Crystals that contain niobium and their Fermi velocity and volume per atom

What follows is a table of 13 crystals that contain niobium with their Fermi velocity and volume per atom. None of the values is measured. All were calculated at the rSCAN level using GPAW.

```
crystal  structure  mean Fermi velocity (×10⁵ m/s)  volume per atom (Å³)
NbMo     CsCl type                            8.69                  16.6
NbN      rock salt                            8.56                  10.6
NbC      rock salt                            8.48                  11.1
NbWMo2     Heusler                            7.20                  16.1
TaNbW2     Heusler                            6.87                  16.8
NbRh        P4/mmm                            6.27                  15.6
NbS      NiAs type                            5.50                  15.5
NbAl       WC type                            5.29                  17.2
NbMnRu2    Heusler                            3.74                  14.7
NbC        WC type                            3.73                  11.5
TiNbRu2    Heusler                            3.47                  15.1
NbAs       WC type                            3.33                  17.5
NbIrRu2    Heusler                            2.46                  14.9
```

Knowing the Fermi velocity of a crystal in this table tells us little about its volume per atom. The largest volume per atom in the table belongs to NbAs, at 17.5 Å³, and the smallest to NbN, at 10.6 Å³. Compare NbMnRu2 with NbC (WC type). The Fermi velocity is almost equal (3.74 ×10⁵ m/s against 3.73 ×10⁵ m/s), while the volume per atom is 14.7 Å³ for the one and 11.5 Å³ for the other.